Listed below are 16 crystals of space group P4/mmm with their density, formation energy and net spin moment per atom. All values were computed with PBE using VASP.

```
crystal     density (g/cm³)  formation energy (eV/atom)  net moment per atom (μB)
Mn2Fe4CoPt            9.888                       0.043                       2.2
Fe5Co4Pt              9.834                      −0.076                       2.1
CaFe2PbO6             6.683                      −1.540                       0.7
Co3NiCu4              8.864                       0.144                       0.7
La2MnFeO6             6.882                      −2.505                       0.6
DyBi2IO4              8.408                      −1.897                       0.6
SrCaMn2O6             5.021                      −2.241                       0.6
Sr2FeOsO6             6.915                      −1.879                       0.5
Ba2MnNiO6             6.428                      −1.768                       0.4
TiMnCd2O6             6.261                      −1.665                       0.3
NiAg                  9.707                       0.280                       0.1
Cr2MoO9               3.775                      −1.432                       0.1
La3Al2RuO9            6.839                      −2.860                       0.1
Ba2VAlS6              4.140                      −1.234                       0.0
CrMoO6                3.923                      −1.543                       0.0
SrCoTeO2              5.608                      −0.649                       0.0
```

The density ranges from 3.775 g/cm³ for Cr2MoO9 to 9.888 g/cm³ for Mn2Fe4CoPt. The density and the net spin moment per atom broadly increase together across the table. Compare NiAg and CaFe2PbO6. The density is higher for NiAg (9.707 g/cm³) than for CaFe2PbO6 (6.683 g/cm³), while the net spin moment per atom is smaller for NiAg (0.1 μB) than for CaFe2PbO6 (0.7 μB).